Calculated maximum atomic spin moment and density of states near the Fermi level for point defects in crystals that contain vanadium

Below you'll find 14 point defects in crystals that contain vanadium with their maximum atomic spin moment and density of states near the Fermi level. These are calculated values. The method was PBEsol, run in the unnamed plane-wave code.

```
crystal   crystal structure                                      defect  max. spin moment of an atom (μB)  DOS within 0.4 eV of the Fermi level (states/eV per atom)
Hf2TiVO8               P2/m          V-on-Hf antisite, cell of 24 atoms                             0.825                                                       0.30
TaVO4                  Cmmm                                    6.25% Cl                             1.462                                                       0.40
VCrO3                   R3c                  Mn-doped, cell of 40 atoms                             3.015                                                       0.40
VMnO4                  Cmmm          Mn-on-V antisite, cell of 24 atoms                             2.306                                                       0.41
Nb2VWO8                Cmm2   O vacancy (site 1 of 4), cell of 23 atoms                             1.350                                                       0.45
NbV3O8                 C2/m                  Ru-doped, cell of 48 atoms                             1.012                                                       0.47
VTl2CS                P-6m2                   P-doped, cell of 35 atoms                             0.896                                                       0.49
VO2                  rutile  middle pair of S dopants, cell of 24 atoms                             1.062                                                       0.50
Ti5VO10                Amm2                                        5% N                             1.525                                                       0.54
VS2                       –           Hf-doped, sheet, cell of 36 atoms                             0.439                                                       0.55
NbV2Te6                C2/m            V interstitial, cell of 28 atoms                             1.622                                                       0.62
Ta2V3Mn                R-3m         Mn-on-Ta antisite, cell of 24 atoms                             2.484                                                       0.74
VPt3                 I4/mmm                                     3.7% Au                             0.626                                                       0.93
VRu               CsCl type                  Mn-doped, cell of 32 atoms                             3.327                                                       1.36
```

In this set, the maximum atomic spin moment doesn't follow the density of states near the Fermi level in any clear direction. For the 8 crystals that contain oxygen, I get a mean density of states near the Fermi level of 0.43 states/eV per atom. The remaining ones give 0.78 states/eV per atom. Mn-doped VRu has the highest density of states near the Fermi level in the table, at 1.36 states/eV per atom. The V-on-Hf antisite in Hf2TiVO8 has the lowest, at 0.30 states/eV per atom.